The following elastic constant C33, bulk modulus and elastic constant C11 of 16 crystals that contain boron were calculated with the unnamed plane-wave code at the PBEsol level.

<table>
<tr><th>crystal</th><th>structure</th><th>C33 (GPa)</th><th>bulk modulus (GPa)</th><th>C11 (GPa)</th></tr>
<tr><td>GaBSb2</td><td>P3m1</td><td>170.5</td><td>69.1</td><td>115</td></tr>
<tr><td>Al6GaBAs8</td><td>P3m1</td><td>167.0</td><td>75.1</td><td>128</td></tr>
<tr><td>Ga3B2P5</td><td>R3m</td><td>255.5</td><td>105.0</td><td>194</td></tr>
<tr><td>GaB3As4</td><td>P3m1</td><td>295.2</td><td>112.1</td><td>210</td></tr>
<tr><td>AlBP2</td><td>P-4m2</td><td>238.0</td><td>115.7</td><td>224</td></tr>
<tr><td>InBPN</td><td>R3m</td><td>344.3</td><td>136.1</td><td>248</td></tr>
<tr><td>YSc2BN4</td><td>I4/mmm</td><td>669.8</td><td>168.6</td><td>253</td></tr>
<tr><td>B5SbAsP3</td><td>R3m</td><td>357.1</td><td>144.4</td><td>308</td></tr>
<tr><td>TiNbB</td><td>P3m1</td><td>222.1</td><td>145.5</td><td>315</td></tr>
<tr><td>ZrCoBC</td><td>P4/nmm</td><td>442.0</td><td>247.4</td><td>411</td></tr>
<tr><td>ThRu3B2</td><td>P6/mmm</td><td>406.3</td><td>250.4</td><td>418</td></tr>
<tr><td>Al4GaB7N12</td><td>P3m1</td><td>695.1</td><td>268.3</td><td>496</td></tr>
<tr><td>YB2C2</td><td>P4/mbm</td><td>227.6</td><td>186.1</td><td>537</td></tr>
<tr><td>MoB</td><td>I4_1/amd</td><td>589.5</td><td>329.4</td><td>585</td></tr>
<tr><td>ZrB2</td><td>P6/mmm</td><td>453.9</td><td>250.7</td><td>586</td></tr>
<tr><td>WB</td><td>I4_1/amd</td><td>609.2</td><td>361.1</td><td>592</td></tr>
</table>

Crystals with a higher elastic constant C11 mostly have a higher bulk modulus as well, though not without exception. YB2C2 and ThRu3B2 go against this tendency: YB2C2 has the higher elastic constant C11 (537 GPa against 418 GPa), yet its bulk modulus is lower (186.1 GPa against 250.4 GPa). WB has the highest elastic constant C11 in the table (592 GPa), and GaBSb2 has the lowest elastic constant C11 (115 GPa).

Calculations of this kind do not show whether all of these crystals can be made. Some of them exist only on paper.